**Crystals that contain aluminium: volumes per atom**

Below are calculated values of the volumes per atom for 17 crystals that contain aluminium. The method throughout was PBEsol, run in CP2K. Mean atomic masses are worked out from the formulae alone and are not part of the computed results.

| crystal | structure | mean atomic mass (u) | volume per atom (Å³) |
|---|---|---|---|
| TaAlRu2 | P4/mmm | 102.5 | 14.5 |
| AlIn4As2P3 | R3m | 72.9 | 25.8 |
| TaAlAgRu | F-43m | 104.2 | 15.6 |
| Zr10Al7 | P-31m | 64.8 | 20.1 |
| HfAlPd2 | Heusler | 104.6 | 16.1 |
| TaAlO4 | C2/m | 45.3 | 11.8 |
| HfAl3 | Cu3Au type | 64.9 | 16.9 |
| Al3Co | P4/mmm | 35.0 | 13.9 |
| NbAl2Co | I-4m2 | 51.5 | 14.3 |
| Li2AlInTe4 | I-4 | 83.3 | 31.5 |
| AlCo3C | Pm-3m | 43.2 | 9.9 |
| AlAuS2 | I-42d | 72.0 | 20.5 |
| MnAl2ReSn2 | P-4m2 | 88.8 | 18.5 |
| Ta4AlTe4Se4 | F-43m | 121.3 | 25.0 |
| ScAlN2 | Pmm2 | 25.0 | 9.9 |
| Al6Ni5Pd | C2/m | 46.8 | 12.3 |
| YAlO3 | cubic perovskite | 32.8 | 10.0 |

Where the volume per atom is larger, the mean atomic mass is mostly higher as well, though not in every case. It does not hold for AlIn4As2P3 against HfAlPd2: volume per atom 25.8 Å³ against 16.1 Å³, but mean atomic mass 72.9 u against 104.6 u, so the mean atomic mass of AlIn4As2P3 is lower.